We compute the c-axis Drude plasma energy and c-axis product of resistivity and mean free path of 13 elemental crystals with PBEsol, using ABINIT, and collect the results in the table below.

```
crystal  structure  c-axis Drude plasma energy (eV)  c-axis product of resistivity and mean free path (×10⁻¹⁶ Ω m²)
Al             hcp                           13.240                                                           4.438
In          I4/mmm                           10.368                                                           7.522
Zn             hcp                           10.140                                                           6.842
Os             hcp                            9.512                                                           4.298
Re             hcp                            8.849                                                           4.494
Mg             hcp                            8.173                                                           8.546
Li             hcp                            6.523                                                          10.015
Y              hcp                            5.221                                                           6.172
Sc             hcp                            5.095                                                           5.060
Zr             hcp                            4.494                                                           9.360
Hf             hcp                            4.418                                                          11.242
Rb          I4/mmm                            3.814                                                          24.766
Ca             hcp                            3.768                                                          15.820
```

The c-axis product of resistivity and mean free path and the c-axis Drude plasma energy run in opposite directions: where the c-axis product of resistivity and mean free path is larger, the c-axis Drude plasma energy is usually lower. In and Re illustrate a departure: the c-axis product of resistivity and mean free path is 7.522 ×10⁻¹⁶ Ω m² for In and 4.494 ×10⁻¹⁶ Ω m² for Re, but the c-axis Drude plasma energy of In (10.368 eV) is higher than that of Re (8.849 eV).

With 24.766 ×10⁻¹⁶ Ω m², Rb reaches the largest c-axis product of resistivity and mean free path of the set. Os marks the other end with 4.298 ×10⁻¹⁶ Ω m². Although the c-axis product of resistivity and mean free path of Al (4.438 ×10⁻¹⁶ Ω m²) is close to that of Re (4.494 ×10⁻¹⁶ Ω m²), their c-axis Drude plasma energy differs clearly, at 13.240 eV and 8.849 eV.